Each row is one of 10 point defects in crystals that contain yttrium. The columns give the change in volume per atom and gap between filled and empty levels. These are calculated values, obtained with PBE in GPAW 26.7.0.

```
crystal    crystal structure                                         defect  change in volume (%)  gap between filled and empty levels (eV)
YPtSb           half-Heusler                                          25% V                  −3.6                                       0.0
LiYS2                   R-3m                                       14.3% Ti                  −2.5                                       0.1
Rb2NaYF6               Fm-3m                     Sc-doped, cell of 40 atoms                  −1.9                                       6.6
Y2O3                    Ia-3                     Sc-doped, cell of 40 atoms                  −1.3                                       4.1
Li6LaYBi4               P2/m                     Sb-doped, cell of 24 atoms                  −0.8                                       0.0
CsY2AsC                 P4mm  25% Ca, +1% biaxial strain in the (001) plane                   0.0                                       0.0
NaYF4                   R-3m                                        6.25% O                   0.6                                       0.9
Y3BePS4                P-43m                     Se-doped, cell of 36 atoms                   0.7                                       0.0
Y2SiGeO7                  Cm                      N-doped, cell of 33 atoms                   0.8                                       1.2
YAgF4                   R-3m                     Hf-doped, cell of 24 atoms                   3.5                                       0.0
```

The gap between filled and empty levels does not follow the change in volume per atom in any clear way in these data.